Here you find 18 point defects in crystals that contain boron with their gap between filled and empty levels, defect formation energy and maximum shift of a host atom, each calculated with r2SCAN in the unnamed plane-wave code.

```
crystal,crystal structure,defect,gap between filled and empty levels (eV),defect formation energy (eV),max. shift of a host atom (Å)
GaBO3,R-3c,"H interstitial, cell of 41 atoms",0.000,3.755,0.15
BaAl2B2O7,R32,"Ba vacancy, cell of 47 atoms",0.000,11.215,0.13
Ga4BSb2As3,R3m,"H interstitial, cell of 41 atoms",0.000,0.677,0.64
BSb,zinc blende,"Sb vacancy, cell of 31 atoms",0.000,6.133,0.16
Mg3BN3,P4/mmm,"Mg vacancy (4-fold site), cell of 55 atoms",0.000,4.755,0.13
BP,zinc blende,"B interstitial, cell of 55 atoms",0.000,6.017,0.73
KBe2BO3F2,R32,"Be vacancy, cell of 35 atoms",0.029,10.923,0.36
GaB2As2N,P3m1,"B-on-Ga antisite, cell of 54 atoms",0.041,1.992,0.29
AlGaB4N6,Cm,"N vacancy (site 6 of 6), cell of 35 atoms",0.170,5.277,0.40
GaBAs2,R3m,"As-on-Ga antisite, cell of 28 atoms",0.368,2.382,0.31
Al3B2AsP4,R3m,"B-on-Al antisite (site 3 of 3), cell of 40 atoms",0.536,0.893,0.27
AlGaBAs3,P3m1,"Al-on-Ga antisite, cell of 24 atoms",0.589,-0.285,0.00
BN,wurtzite,"N vacancy, cell of 47 atoms",0.766,5.537,0.11
Al3BN4,Cmc2_1,"Al interstitial, cell of 33 atoms",0.869,5.935,0.93
AlBN2,Pmc2_1,"N vacancy (next to 2 Al and 2 B), cell of 63 atoms",0.930,4.863,0.27
BC2N,P222_1,"N vacancy, −0.8% biaxial strain in the (010) plane, cell of 63 atoms",0.976,4.746,0.14
FeBO3,R-3c,"B-on-Fe antisite, cell of 40 atoms",1.713,0.648,0.36
NaMgBO3,C2/c,"O vacancy (5-fold site), cell of 35 atoms",3.257,6.733,0.18
```

If you sort by gap between filled and empty levels, the defect formation energies come out with no clear pattern. The defect energies assume neutral defects and atoms exchanged with the pure elements.